# Computed band gaps of crystals of two elements

For 9 crystals of two elements, the band gaps were computed with PBEsol+D3 in SIESTA 5.4.2. The table shows them. These values rest on structures relaxed with PBE+D3(BJ). For completeness: the mean atomic mass is derived from the formula alone.

```
crystal          band gap (eV)  mean atomic mass (u)
As2S3 (C2/m)             0.770                 49.20
In2Te5 (Cmc2_1)          0.583                123.95
Se2S7 (P1)               1.364                 42.48
As2Te3 (C2/m)            0.162                106.53
GaTe (P-6m2)             0.257                 98.66
Sb2S3 (C2/m)             0.604                 67.94
P2S3 (C2/m)              0.000                 31.63
GaSe (P6_3/mmc)          0.807                 74.35
InSe (P-6m2)             0.246                 96.90
```

The mean atomic mass does not follow the band gap in any clear way in this set. For the 3 crystals that contain selenium, the band gap averages 0.806 eV. The remaining crystals average 0.396 eV.